Project table of crystals of space group P3m1 with volume per atom, density and minimum direct gap

Below are calculated volume per atom, density and minimum direct gap for 7 crystals of space group P3m1. The method throughout is rVV10, and the code is the unnamed code. The mean atomic mass column is taken from the formula, not from any of the runs.

| crystal | volume per atom (Å³) | mean atomic mass (u) | density (g/cm³) | minimum direct gap (eV) |
|---|---|---|---|---|
| WMoSeS3 | 19.2 | 75.8 | 6.54 | 1.0 |
| Mo2TeS3 | 20.3 | 69.3 | 5.67 | 0.7 |
| WMo3Se6S2 | 20.6 | 84.1 | 6.78 | 0.7 |
| WMoTe2S2 | 22.4 | 99.9 | 7.41 | 1.2 |
| SnSeS | 25.3 | 76.6 | 5.03 | 0.7 |
| InGeBi3Se7 | 28.2 | 113.9 | 6.71 | 0.4 |
| YGe2SbTe5 | 31.7 | 110.4 | 5.79 | 0.6 |

- No crystal in the table has a volume per atom above that of YGe2SbTe5 (31.7 Å³) or below that of WMoSeS3 (19.2 Å³).
- There is a rough trend in the table: a larger volume per atom mostly comes with a higher mean atomic mass.
- Take Mo2TeS3 (volume per atom 20.3 Å³, mean atomic mass 69.3 u) and WMoSeS3 (volume per atom 19.2 Å³, mean atomic mass 75.8 u). The first has the larger volume per atom, but its mean atomic mass is lower, which goes against the trend.

Whether all of these crystals can be made is not something these calculations reveal. Some of them exist only on paper.